Below are the ionisation energy, electron affinity and minimum direct gap for 10 films that contain oxygen, calculated with PBE+D3(BJ) as implemented in CP2K. Before these calculations, all structures had been relaxed with PBEsol.

| crystal | crystal structure | film | ionisation energy (eV) | electron affinity (eV) | minimum direct gap (eV) |
|---|---|---|---|---|---|
| In2Si2O7(110) | C2/m | 15.6 Å | 7.4 | 5.1 | 2.5 |
| GeO2(100) | rutile | 8.9 Å | 8.4 | 6.2 | 2.2 |
| Mg2As2O7(110) | C2/m | 15.3 Å | 7.6 | 4.5 | 3.2 |
| Cd2SnO4(010) | Pbam | 14.9 Å | 5.9 | 5.3 | 0.6 |
| Al2GaInO6(10-10) | P-3m1 | 5.5 Å | 6.4 | 4.7 | 1.7 |
| Mg5Zn3Hg2O10(11-20) | – | 8 Å, Hg at the surface | 4.9 | 3.2 | 1.9 |
| GaCuO2(11-20) | P6_3/mmc | 4.5 Å | 4.7 | 4.1 | 0.6 |
| Al2O3(100) | C2/m | 5.7 Å | 7.2 | 2.8 | 4.4 |
| MgZn2CdO4(010) | Cm | 6.7 Å | 5.8 | 4.3 | 1.5 |
| LuGaO3(001) | C2/m | 17.9 Å | 6.4 | 4.7 | 1.7 |

For the 3 crystals that contain gallium, the mean minimum direct gap is 1.3 eV. The rest of the table averages 2.3 eV. There is a general tendency for the minimum direct gap to be larger where the ionisation energy is higher, with some exceptions. One pair that goes against the trend is GeO2(100) and Al2O3(100). The ionisation energy is 8.4 eV for GeO2(100) and 7.2 eV for Al2O3(100), while the minimum direct gap is 2.2 eV and 4.4 eV, so the minimum direct gap of GeO2(100) is smaller despite its higher ionisation energy. The same happens with Cd2SnO4(010) and Mg5Zn3Hg2O10(11-20), where Cd2SnO4(010) has a higher ionisation energy of 5.9 eV against 4.9 eV for Mg5Zn3Hg2O10(11-20) and still ends up with a smaller minimum direct gap, 0.6 eV as opposed to 1.9 eV.